For 7 crystals that contain magnesium, static permittivity, refractive index and volume per atom were calculated with PBE using VASP 6.6.1 and are tabulated below.

```
crystal	static relative permittivity	long-wavelength refractive index	volume per atom (Å³)
Mg2ZnO3 (P-3m1)	15	1.9	9.79
MgZnSiO4 (Imma)	11	1.9	9.85
MgHfO3 (R-3)	15	2.0	11.69
MgHfN2 (I-42d)	10	2.4	14.25
MgCdS2 (R-3m)	25	2.6	19.37
Mg3ZnS4 (P-43m)	7	2.1	22.32
Mg2Zn2SeS3 (P3m1)	8	2.3	22.46
```

Where the refractive index is higher, the volume per atom is mostly larger as well. MgHfN2 is an exception: its refractive index is higher than that of Mg3ZnS4 (2.4 against 2.1), yet its volume per atom is smaller (14.25 Å³ against 22.32 Å³).

MgCdS2 and Mg2Zn2SeS3 also depart from the tendency: the refractive index of MgCdS2 is higher (2.6 against 2.3), but its volume per atom is smaller (19.37 Å³ against 22.46 Å³). For the 3 crystals that contain sulfur, the volume per atom averages 21.38 Å³. The remaining crystals average 11.39 Å³.